Results for crystals of space group P-3m1 that contain sulfur: formation energy and volume per atom

We calculate the formation energy and volume per atom of 11 crystals of space group P-3m1 that contain sulfur with PET-OMAD-S, using UPET 0.3.1, and collect the results in the table below. Unlike the other columns, the mean atomic mass results from the formula alone.

| crystal | formation energy (eV/atom) | mean atomic mass (u) | volume per atom (Å³) |
|---|---|---|---|
| Ca2MgS3 | -1.96 | 33.4 | 20.6 |
| Ba2ZrTiS6 | -1.78 | 60.6 | 23.3 |
| Ba2TiVS6 | -1.59 | 56.6 | 21.3 |
| Ba3P2S8 | -1.31 | 56.2 | 24.8 |
| TaNbPb2S4 | -0.97 | 102.1 | 21.3 |
| LiGaS2 | -0.93 | 35.2 | 16.2 |
| Pb6SeS5 | -0.55 | 123.5 | 26.2 |
| Cd6SeS5 | -0.53 | 76.1 | 20.2 |
| Cd3SeS2 | -0.52 | 80.1 | 20.6 |
| CsCu3S2 | -0.51 | 64.6 | 26.1 |
| ZnPb2Te2S | -0.35 | 127.8 | 27.0 |

The formation energy spans from -1.96 eV/atom for Ca2MgS3 to -0.35 eV/atom for ZnPb2Te2S. The mean atomic mass and the formation energy tend to move together: where the mean atomic mass is higher, the formation energy is usually higher too. A comparison of Ba2ZrTiS6 and LiGaS2 runs against this tendency. Ba2ZrTiS6 has the higher mean atomic mass of the two (60.6 u against 35.2 u), while its formation energy (-1.78 eV/atom) is lower than that of LiGaS2 (-0.93 eV/atom). TaNbPb2S4 and CsCu3S2 also depart from the tendency. TaNbPb2S4 has the higher mean atomic mass of the two, at 102.1 u against 64.6 u, yet its formation energy of -0.97 eV/atom is lower than the -0.51 eV/atom of CsCu3S2.